Table of formation energy, volume per atom, density and Fermi velocity for crystals of space group Pmmm that contain oxygen

Calculations with PBE in VASP gave the formation energy, volume per atom, density and Fermi velocity listed here for 6 crystals of space group Pmmm that contain oxygen.

| crystal | formation energy (eV/atom) | volume per atom (Å³) | density (g/cm³) | mean Fermi velocity (×10⁵ m/s) |
|---|---|---|---|---|
| CaCuTeO | -0.72 | 23.219 | 4.420 | 3.7 |
| CaPdSO | -1.15 | 17.782 | 4.542 | 2.9 |
| CaNiSO | -1.21 | 16.771 | 3.635 | 3.5 |
| CaMnSO | -1.48 | 17.561 | 3.382 | 3.6 |
| CaCuSO | -1.19 | 16.783 | 3.752 | 5.8 |
| CaCuSeO | -1.03 | 19.047 | 4.328 | 4.9 |

Of all entries, CaCuTeO has the largest volume per atom (23.219 Å³) and CaNiSO the smallest (16.771 Å³). Where the volume per atom is larger, the formation energy is mostly higher too.

The tendency does not hold for CaMnSO and CaNiSO. Although the volume per atom of CaMnSO, 17.561 Å³, is larger than that of CaNiSO, 16.771 Å³, its formation energy of -1.48 eV/atom is lower than the -1.21 eV/atom of CaNiSO. The volume per atom hardly differs between CaPdSO (17.782 Å³) and CaMnSO (17.561 Å³), while the formation energy does: -1.15 eV/atom against -1.48 eV/atom.